# A table of change in volume per atom and distance to the site's neighbours for point defects in crystals that contain aluminium

The change in volume per atom and distance to the site's neighbours of 16 point defects in crystals that contain aluminium were calculated with PBEsol in GPAW 26.7.0, and the results are collected in the following table.

\begin{tabular}{lrrrr}
\hline
crystal & crystal structure & defect & change in volume (\%) & mean distance to neighbours (Å) \\
\hline
KAlGeO4 & P31c & 25\% Si & -0.877 & 1.647 \\
Al2Ga3SbAs4 & R3m & Si-doped, cell of 30 atoms & 0.044 & 2.432 \\
Al3As2P & Imm2 & Ti-doped, cell of 30 atoms & 0.531 & 2.464 \\
AlIn5As3P3 & P3m1 & Hg-doped, cell of 36 atoms & -0.209 & 2.540 \\
AlRh & CsCl type & 25\% Pt & 2.308 & 2.602 \\
Ga3AlAs4 & P3m1 & Bi-doped, cell of 32 atoms & 2.056 & 2.629 \\
GaAlAs2 & F-43m & 12.5\% Sn & 1.932 & 2.629 \\
AlRu & CsCl type & Cd-doped, cell of 32 atoms & 1.319 & 2.640 \\
AlIn2SbAs2 & P3m1 & 25\% Mg, −1.6\% biaxial strain in the (0001) plane & 1.113 & 2.657 \\
Al2GaAs3 & Imm2 & Te-doped, cell of 30 atoms & 1.602 & 2.699 \\
AlGaInAs3 & Pm & Pb-doped, cell of 24 atoms & 3.634 & 2.734 \\
NbAl3 & I4/mmm & Zn-doped, cell of 36 atoms & -0.170 & 2.800 \\
TiAl10Mo & P312 & Hg-doped, cell of 36 atoms & 1.333 & 2.866 \\
Al & fcc & 1.85\% Cd & 0.647 & 2.891 \\
NaAlGe & P4/nmm & 25\% Hf & -6.654 & 3.189 \\
SrAl4 & I4/mmm & Y-doped, cell of 25 atoms & -2.045 & 3.429 \\
\hline
\end{tabular}

The change in volume per atom ranges from -6.654 % for NaAlGe with 25% Hf up to 3.634 % for Pb-doped AlGaInAs3. No clear connection between the distance to the site's neighbours and the change in volume per atom can be read from these values. Averaging the change in volume per atom over the 5 crystals that contain gallium gives 1.854 %, compared with -0.246 % for the rest.